# The calculated formation energy and elastic constant C11 of a set of crystals of space group R3m

The table below lists the formation energy and elastic constant C11 of 9 crystals of space group R3m, all calculated with PET-MAD-S 1.6 in UPET 0.3.1.

| crystal | formation energy (eV/atom) | C11 (GPa) |
|---|---|---|
| Zr4Te3SeS4 | −1.4978 | 74.28 |
| Al5SbAs3P | −0.5331 | 119.92 |
| Re3MoTe4S4 | −0.5307 | 123.81 |
| Re3WTe4S4 | −0.4888 | 130.31 |
| HgZnTe2 | −0.3834 | 67.35 |
| GaIn3Sb4 | −0.2236 | 78.11 |
| B5As2P2N | −0.1441 | 285.31 |
| GeTe | −0.0405 | 83.33 |
| Si3Ge5Pb2 | 0.1882 | 101.33 |

The formation energy spans the range from −1.4978 eV/atom for Zr4Te3SeS4 to 0.1882 eV/atom for Si3Ge5Pb2. There is no obvious pattern linking the elastic constant C11 to the formation energy in this set.